Listed below are 11 crystals of three elements with their shortest interatomic distance and volume per atom, all calculated in the unnamed plane-wave code with PBE.

```
crystal                     shortest distance (Å)  volume per atom (Å³)
CsPbI3 (cubic perovskite)                   3.195                  52.2
NaCdI3 (cubic perovskite)                   2.981                  42.4
CsSnBr3 (cubic perovskite)                  2.948                  41.0
TlPbCl3 (cubic perovskite)                  2.844                  36.8
In3SbTe2 (Immm)                             3.050                  30.2
CaSnSe3 (cubic perovskite)                  2.645                  29.6
ZnSnP2 (chalcopyrite)                       2.400                  23.2
NaYS2 (R-3m)                                2.753                  23.0
KZnF3 (cubic perovskite)                    2.064                  14.1
KNbO3 (P4mm)                                1.834                  13.5
LiTaO3 (R3c)                                1.924                  10.8
```

The volume per atom and the shortest interatomic distance mostly rise together across the table. CsSnBr3 runs against this: its volume per atom is larger than that of In3SbTe2 (41.0 Å³ against 30.2 Å³), yet its shortest interatomic distance is smaller (2.948 Å against 3.050 Å). The shortest interatomic distance ranges from 1.834 Å for KNbO3 to 3.195 Å for CsPbI3.